Overview of volume per atom, bulk modulus and formation energy for crystals of space group Cm that contain nitrogen

For 14 crystals of space group Cm that contain nitrogen, the table lists volume per atom, bulk modulus and formation energy. These are calculated values, obtained with PET-OMat-S in UPET 0.3.1.

```
crystal	volume per atom (Å³)	bulk modulus (GPa)	formation energy (eV/atom)
TaW5N6	10.5	357.5	-0.38
TaMo5N6	10.3	350.7	-0.54
TaCr5N6	8.6	336.0	-0.65
Zr2Hf2NbN5	11.7	253.4	-1.66
Zr3Hf2MoN6	11.6	249.9	-1.52
ZrTi3CrN5	10.1	229.8	-1.47
Zr3Hf2TiN4	13.9	177.3	-1.43
YSc2In3N6	12.8	161.1	-0.79
YAl3Ga2N6	12.2	160.5	-1.05
Sc2Al2GaInN6	12.9	151.1	-1.06
Al2Ga6PN7	12.4	148.5	-0.61
YAl2GaN4	12.8	147.6	-1.07
Y3Al5N8	13.3	142.8	-1.32
Sc4GaInN6	13.5	141.5	-1.23
```

TaW5N6 has the highest bulk modulus in the table, at 357.5 GPa, and Sc4GaInN6 the lowest, at 141.5 GPa. If you compare two crystals, the one with the higher bulk modulus usually has the smaller volume per atom.

Zr3Hf2TiN4 has a higher bulk modulus than YAl2GaN4 (177.3 GPa against 147.6 GPa), but its volume per atom, 13.9 Å³, is larger than that of YAl2GaN4, 12.8 Å³. Averaged over the 3 crystals that contain tantalum, the bulk modulus is 348.1 GPa. For the others it is 178.5 GPa.